The table below lists the outward shift of the neighbours and maximum shift of a host atom of 17 point defects in crystals that contain nickel, all calculated with PET-OMat-S in UPET.

| crystal | crystal structure | defect | mean outward shift of neighbours (Å) | max. shift of a host atom (Å) |
|---|---|---|---|---|
| Mg6NiO8 | Fm-3m | Mg vacancy, cell of 29 atoms | 0.09 | 0.1 |
| Al4CoNiRu2 | R-3m | Co-on-Al antisite (14-fold site), cell of 32 atoms | -0.01 | 0.0 |
| NiPd | R-3m | Ni-on-Pd antisite, cell of 32 atoms | -0.04 | 0.1 |
| Co4NiSi10 | C2/m | Ni-on-Co antisite (site 2 of 2), cell of 30 atoms | 0.02 | 0.0 |
| FeNiB2 | Amm2 | B vacancy (site 2 of 2), cell of 23 atoms | -0.03 | 0.1 |
| AlNi7 | Fm-3m | Ni vacancy (next to 12 Ni), cell of 31 atoms | -0.02 | 0.0 |
| MgTi2NiO6 | R3 | Mg vacancy, cell of 39 atoms | 0.13 | 0.2 |
| NiRuGe4 | R-3m | Ni vacancy, cell of 23 atoms | -0.01 | 0.3 |
| Ni7Sn4 | P-6m2 | Ni-on-Sn antisite (11-fold site), cell of 33 atoms | -0.10 | 0.2 |
| CoNiSi4 | R-3m | Ni vacancy, cell of 23 atoms | -0.08 | 0.1 |
| Ti2Ni | antifluorite | Ti vacancy, cell of 23 atoms | 0.13 | 0.2 |
| TiNiSn | half-Heusler | Ti vacancy, cell of 23 atoms | 0.07 | 0.1 |
| BaNi2P4 | I4/mmm | Ni vacancy, cell of 27 atoms | 0.05 | 0.1 |
| CoNiSi2 | Pmm2 | Ni vacancy, cell of 31 atoms | -0.03 | 0.0 |
| CoNiCu | I4mm | Ni-on-Co antisite, cell of 27 atoms | 0.01 | 0.0 |
| HfNiGe | I-4m2 | Ni-on-Hf antisite, +2% biaxial strain in the (001) plane, cell of 24 atoms | -0.04 | 0.1 |
| Sr2NiMoO6 | I4/m | Mo-on-Ni antisite, cell of 40 atoms | -0.05 | 0.1 |

Knowing the outward shift of the neighbours of a crystal here tells us little about its maximum shift of a host atom. The 3 crystals that contain titanium have a mean outward shift of the neighbours of 0.11 Å. The others have a mean of -0.02 Å.